The elastic constant C33 and maximum zone-centre phonon frequency without LO shift of 16 crystals that contain mercury are listed below. They were computed with VASP 6.6.1, using PBEsol.

```
crystal	structure	C33 (GPa)	max. phonon at Γ, no LO shift (cm⁻¹)
Hg3Se2S	I-4m2	63.8	229.8
Mg5HgO6	P-6m2	159.4	619.8
GaAuHg2Te4	I-4	59.6	195.6
Cd4HgS5	R3m	94.7	294.1
LiHgC12	P6/mmm	14.8	1411.5
InHgO	P4/mmm	70.2	228.3
Hg2GeSnAs4	I-4	78.0	246.2
Mg3HgTe2S2	P3m1	63.7	358.0
HgPtS2	P3m1	23.5	332.0
Hg4Se3S	P3m1	85.0	246.2
HgTe	P3_221	56.3	167.2
HgZnTe2	R3m	79.8	173.5
MgHgSe2	P3m1	74.0	269.9
Cu2HgSiSe4	I-42m	84.0	399.7
HgPdS2	P3m1	52.2	293.9
BaSrHgAs2	P3m1	47.3	148.8
```

Knowing the maximum zone-centre phonon frequency without LO shift of a crystal here says little about its elastic constant C33. Among the crystals, 3 contain magnesium. Their mean elastic constant C33 is 99.0 GPa, against 62.2 GPa for the rest. Of all crystals in the table, Mg5HgO6 has the highest elastic constant C33, at 159.4 GPa. The lowest elastic constant C33 belongs to LiHgC12, at 14.8 GPa.